# Calculated formation energy and mean nearest-neighbour distance of crystals of space group P-62m

The calculations cover 12 crystals of space group P-62m. They were run with SevenNet-0 in SevenNet 0.13.0. The table collects the resulting formation energy and mean nearest-neighbour distance.

```
crystal    formation energy (eV/atom)  mean nearest-neighbour distance (Å)
Ca2AsH3O6                       −1.67                                1.469
NbN                             −0.88                                2.097
TiPdGe                          −0.73                                2.583
ZrAlNi                          −0.66                                2.591
TiCoGe                          −0.65                                2.464
LaZnNi                          −0.39                                2.763
MnPdAs                          −0.26                                2.589
ZnGaAu                          −0.19                                2.698
Mn2As                           −0.19                                2.437
ThFePb                          −0.11                                2.876
Li5Mg                           −0.02                                3.032
ScHf5                            0.00                                3.153
```

Of all crystals in the table, ScHf5 has the highest formation energy, at 0.00 eV/atom. The lowest formation energy belongs to Ca2AsH3O6, at −1.67 eV/atom. A larger mean nearest-neighbour distance usually means a higher formation energy in this table. The link is a tendency, not an exact one. ZrAlNi and Mn2As do not fit the tendency. ZrAlNi has a larger mean nearest-neighbour distance (2.591 Å, against 2.437 Å for Mn2As). Its formation energy is lower all the same (−0.66 eV/atom, against −0.19 eV/atom).